## Calculated shear modulus, transverse speed of sound, Poisson's ratio and volume per atom of crystals of space group Pc

Calculated values of the shear modulus, transverse speed of sound, Poisson's ratio and volume per atom for 18 crystals of space group Pc are summarized below. The calculations used MACE-MPA-0 as implemented in MACE 0.3.16.

| crystal | shear modulus (GPa) | transverse speed of sound (km/s) | Poisson's ratio | volume per atom (Å³) |
|---|---|---|---|---|
| RbKSnI6 | 2 | 0.72 | 0.3826 | 45.580 |
| Zn2SiGeSb4 | 18 | 1.88 | 0.3332 | 28.868 |
| In4As3P | 23 | 2.10 | 0.3245 | 28.846 |
| Si3Ge3Sn2 | 31 | 2.64 | 0.2898 | 25.056 |
| Zn2SiGeAs4 | 30 | 2.49 | 0.3134 | 23.003 |
| Al4As3P | 37 | 3.35 | 0.3136 | 22.663 |
| HfTiS4 | 36 | 2.62 | 0.2694 | 18.620 |
| HfVS4 | 27 | 2.22 | 0.2686 | 17.994 |
| TaNbP2 | 122 | 3.68 | 0.2604 | 15.495 |
| Li2GeSnN2O2 | 45 | 3.19 | 0.2415 | 12.500 |
| LuTaO4 | 63 | 2.59 | 0.3139 | 12.320 |
| HfTa2NbV2C4 | 111 | 3.25 | 0.3074 | 12.298 |
| Sc3InO6 | 78 | 4.01 | 0.2963 | 11.871 |
| NaLiAl2O4 | 47 | 4.25 | 0.2290 | 11.859 |
| HfWO4 | 65 | 2.53 | 0.3448 | 11.736 |
| BeAg2SiO4 | 39 | 2.62 | 0.3488 | 11.632 |
| Na2BeSiO4 | 54 | 4.42 | 0.2489 | 11.120 |
| ZrGeO4 | 72 | 3.54 | 0.3120 | 11.044 |

As a rule, though not without exceptions, the crystals with the higher shear moduli show the smaller volumes per atom. Compared with BeAg2SiO4, TaNbP2 has a higher shear modulus (122 GPa versus 39 GPa) but a volume per atom that is larger (15.495 Å³ versus 11.632 Å³), contrary to the general tendency. Among these crystals, RbKSnI6 has the largest volume per atom, 45.580 Å³, and ZrGeO4 the smallest, 11.044 Å³.